This entry lists 16 crystals of four elements together with their maximum zone-centre phonon frequency without LO shift, volume per atom and density, which I obtained from MACE-MPA-0 calculations in MACE 0.3.16.

| crystal | structure | max. phonon at Γ, no LO shift (cm⁻¹) | volume per atom (Å³) | density (g/cm³) |
|---|---|---|---|---|
| ZnCoPt2O4 | P2/m | 509.08 | 11.2 | 10.714 |
| ScTaPb2O6 | P4/mmm | 733.71 | 13.8 | 8.828 |
| TiAl2RuW | I4mm | 329.75 | 15.0 | 8.581 |
| YTiFe2Co2 | Imm2 | 276.76 | 14.4 | 7.064 |
| HfNbRu2O8 | C2/m | 650.70 | 11.8 | 7.039 |
| YGa2InN4 | I-4m2 | 584.23 | 12.1 | 6.822 |
| Sr2ZrPbO6 | P4/mmm | 700.86 | 15.2 | 6.210 |
| ScInTe2Se | P2/m | 182.28 | 27.6 | 5.942 |
| ZrTiCd2O6 | P4/mmm | 770.00 | 13.1 | 5.809 |
| Zn3PbTe2Se2 | Pm | 196.81 | 30.0 | 5.649 |
| CdHgPCl | P3m1 | 293.23 | 29.3 | 5.373 |
| Ti2GaCuO6 | P4/mmm | 783.13 | 11.4 | 4.722 |
| KScNb2O6 | P4/mmm | 706.72 | 13.0 | 4.671 |
| AlIn4SbP4 | Cm | 405.45 | 26.9 | 4.521 |
| CaZrMoO6 | P312 | 703.07 | 14.1 | 4.228 |
| MnZnAl9Mo | P-6m2 | 302.08 | 16.0 | 3.967 |

Of all entries, Ti2GaCuO6 comes out with the highest maximum zone-centre phonon frequency without LO shift (783.13 cm⁻¹), while ScInTe2Se has the lowest (182.28 cm⁻¹). On the whole, the maximum zone-centre phonon frequency without LO shift is lower where the volume per atom is larger.

An exception I find is ScTaPb2O6, whose volume per atom (13.8 Å³) is larger than that of ZnCoPt2O4 (11.2 Å³) while its maximum zone-centre phonon frequency without LO shift (733.71 cm⁻¹) is higher than that of ZnCoPt2O4 (509.08 cm⁻¹). AlIn4SbP4 and YTiFe2Co2 are another exception: AlIn4SbP4 has the larger volume per atom (26.9 Å³ against 14.4 Å³), yet its maximum zone-centre phonon frequency without LO shift is higher (405.45 cm⁻¹ against 276.76 cm⁻¹). ZnCoPt2O4 and Ti2GaCuO6 have nearly the same volume per atom (11.2 Å³ and 11.4 Å³), but clearly different values of maximum zone-centre phonon frequency without LO shift: 509.08 cm⁻¹ and 783.13 cm⁻¹.